Crystals of space group I4/mcm, mean nearest-neighbour distance, density and formation energy

Calculated with r2SCAN in VASP 6.6.1, the mean nearest-neighbour distance, density and formation energy of 10 crystals of space group I4/mcm are listed here. The mean atomic mass is not a calculated result but follows from the formula.

| crystal | mean nearest-neighbour distance (Å) | density (g/cm³) | formation energy (eV/atom) | mean atomic mass (u) |
|---|---|---|---|---|
| Cs3ZnBr5 | 2.96 | 4.024 | −1.8719 | 96 |
| MnCdO3 | 1.98 | 6.961 | −1.6672 | 43 |
| AlPt3 | 2.60 | 17.209 | −0.7392 | 153 |
| Ta5SiB2 | 2.36 | 14.172 | −0.7240 | 119 |
| Al2Pt | 2.62 | 8.595 | −0.7201 | 83 |
| InSe | 2.82 | 5.682 | −0.5639 | 97 |
| Zr2Ga | 2.83 | 6.858 | −0.5393 | 84 |
| GaPt3 | 2.60 | 18.120 | −0.4788 | 164 |
| RuGe2 | 2.55 | 8.781 | −0.0906 | 82 |
| GaCuTe2 | 2.80 | 6.499 | 0.1287 | 97 |

As a rule, though not in every case, the crystals with a higher density have a smaller mean nearest-neighbour distance. An exception is AlPt3. Its density, 17.209 g/cm³, is higher than that of MnCdO3, 6.961 g/cm³, but its mean nearest-neighbour distance, 2.60 Å, is larger than the 1.98 Å of MnCdO3. The mean nearest-neighbour distance is largest for Cs3ZnBr5 and smallest for MnCdO3. The density hardly separates MnCdO3 (6.961 g/cm³) from Zr2Ga (6.858 g/cm³). Their mean nearest-neighbour distances, 1.98 Å and 2.83 Å, are clearly apart.